Calculated values of the formation energy and net spin moment per atom for 12 crystals of space group Ibam are summarized below. The calculations used PBE+U as implemented in VASP. The column for the mean atomic mass is derived from the formula rather than from the calculations. Calculations of this kind do not show whether all of these crystals can be made, and some of them exist only on paper.

\begin{tabular}{lrrr}
\hline
crystal & mean atomic mass (u) & formation energy (eV/atom) & net moment per atom (μB) \\
\hline
Eu2Fe2CoGe5 & 83.8 & -0.31 & 1.18 \\
Gd2ZnBi2 & 159.6 & -0.49 & 2.93 \\
Gd2Co3Si5 & 63.2 & -0.74 & 1.46 \\
Cs2FeAg3O4 & 70.9 & -0.94 & 0.00 \\
Gd2Rh3Si5 & 76.4 & -0.95 & 0.00 \\
Gd2Ir3Si5 & 103.2 & -0.96 & 0.00 \\
Cs2CrAg3O4 & 70.5 & -1.02 & 0.20 \\
K2Tl3FeO4 & 81.1 & -1.14 & 0.00 \\
Cs2MnO2 & 70.6 & -1.55 & 0.00 \\
Rb2Na3CrO4 & 35.6 & -1.59 & 0.30 \\
Rb2Li3CoO4 & 31.5 & -1.79 & 0.00 \\
Rb2Li3VO4 & 30.7 & -2.02 & 0.20 \\
\hline
\end{tabular}

- The formation energy ranges from -2.02 eV/atom for Rb2Li3VO4 to -0.31 eV/atom for Eu2Fe2CoGe5.
- A higher mean atomic mass is mostly accompanied by a higher formation energy in this set, though not in every case.
- Compared with Gd2Co3Si5, K2Tl3FeO4 has a higher mean atomic mass (81.1 u versus 63.2 u) but a formation energy that is lower (-1.14 eV/atom versus -0.74 eV/atom), contrary to the general tendency.
- In the series Gd2Co3Si5 -0.74 eV/atom, Gd2Rh3Si5 -0.95 eV/atom, Gd2Ir3Si5 -0.96 eV/atom, only one element changes, moving down a group of the periodic table, and the formation energy falls at each step.